The table lists lattice parameter a and maximum zone-centre phonon frequency without LO shift for 12 crystals of space group P-4m2, calculated with CHGNet 0.3.0 in the chgnet package.

| crystal | a (Å) | max. phonon at Γ, no LO shift (cm⁻¹) |
|---|---|---|
| Cd2TeSe | 4.511 | 127.23 |
| ZnCdTe2 | 4.502 | 126.91 |
| GaInSb2 | 4.479 | 135.72 |
| GaInAs2 | 4.223 | 169.44 |
| ZnCdSe2 | 4.170 | 157.79 |
| CdZnS2 | 3.965 | 264.17 |
| Ga2AsP | 3.956 | 225.75 |
| HfTi2WO8 | 3.921 | 527.36 |
| HfSnO4 | 3.604 | 610.99 |
| Hf3NbO8 | 3.590 | 628.04 |
| Hf3VO8 | 3.546 | 673.42 |
| HfVO4 | 3.495 | 637.18 |

- No crystal here exceeds the maximum zone-centre phonon frequency without LO shift of Hf3VO8, which is 673.42 cm⁻¹, and none falls below that of ZnCdTe2, which is 126.91 cm⁻¹.
- In most pairs, the crystal with the higher maximum zone-centre phonon frequency without LO shift has the smaller lattice parameter a.
- An exception appears with Cd2TeSe (maximum zone-centre phonon frequency without LO shift 127.23 cm⁻¹, lattice parameter a 4.511 Å) and ZnCdTe2 (maximum zone-centre phonon frequency without LO shift 126.91 cm⁻¹, lattice parameter a 4.502 Å): the crystal with the higher maximum zone-centre phonon frequency without LO shift, Cd2TeSe, has the larger lattice parameter a.